Calculated outward shift of the neighbours and defect formation energy of germanium vacancies

This table contains 9 germanium vacancies and their outward shift of the neighbours and defect formation energy, each calculated with PET-OMat-S in UPET 0.3.1.

| crystal | crystal structure | defect | mean outward shift of neighbours (Å) | defect formation energy (eV) |
|---|---|---|---|---|
| CaBe2Ge2 | P4/nmm | Ge vacancy (4-fold site), cell of 29 atoms | 0.03 | 0.6 |
| Ge3Sn | P3m1 | Ge vacancy (site 3 of 6), cell of 31 atoms | -0.46 | 1.3 |
| SiGeSn2 | P3m1 | Ge vacancy (next to 3 Si and 1 Sn), cell of 31 atoms | -0.52 | 1.7 |
| Ge | P4_32_12 | Ge vacancy (site 2 of 2), cell of 23 atoms | 0.14 | 1.7 |
| Mo3Ge | Pm-3n | Ge vacancy, cell of 31 atoms | -0.04 | 2.2 |
| Si3Ge | Cm | Ge vacancy (site 2 of 2), cell of 31 atoms | 0.17 | 2.9 |
| Hf3Ge3N8 | Imm2 | Ge vacancy (5-fold site), cell of 27 atoms | 0.56 | 3.2 |
| SiGe4 | I-4m2 | Ge vacancy (site 1 of 5), cell of 49 atoms | -0.38 | 3.4 |
| SiGe | wurtzite | Ge vacancy, cell of 47 atoms | -0.37 | 3.4 |

No consistent relation between the defect formation energy and the outward shift of the neighbours is apparent here. For the 4 crystals that contain silicon, the mean defect formation energy is 2.9 eV. For the remaining crystals it is 1.8 eV.